Crystals that contain nitrogen: calculated volume per atom, elastic constant C12, elastic constant C44 and Young's modulus

Listed below are 8 crystals that contain nitrogen together with their volume per atom, elastic constant C12, elastic constant C44 and Young's modulus, as calculated with PET-OMat-S using UPET.

| crystal | structure | volume per atom (Å³) | C12 (GPa) | C44 (GPa) | Young's modulus (GPa) |
|---|---|---|---|---|---|
| Mn4SnN4 | P-43m | 13.204 | 71 | 10 | 62.2 |
| LaIn2N3 | P-3m1 | 14.781 | 102 | 53 | 146.7 |
| AlGa2AsN2 | P3m1 | 14.950 | 69 | 55 | 144.2 |
| Ga2InB3N6 | P3m1 | 9.388 | 220 | 91 | 162.2 |
| YAlN2 | P-6m2 | 14.153 | 163 | 107 | 107.5 |
| ZrHf2TiN4 | I4/mmm | 11.338 | 127 | 108 | 346.7 |
| Zr2TaN3 | P-3m1 | 11.634 | 176 | 165 | 300.7 |
| Ti2VCN2 | P3m1 | 9.484 | 158 | 167 | 391.6 |

With 391.6 GPa, the Young's modulus of Ti2VCN2 is the highest in the table. That of Mn4SnN4, 62.2 GPa, is the lowest. The table shows a tendency for the elastic constant C44 to be higher in crystals whose Young's modulus is higher. LaIn2N3 and YAlN2 run against this tendency. LaIn2N3 has the higher Young's modulus of the two (146.7 GPa and 107.5 GPa), while its elastic constant C44 is lower (53 GPa and 107 GPa).

Calculations of this kind do not show whether all of these crystals can be made, and some of them exist only on paper.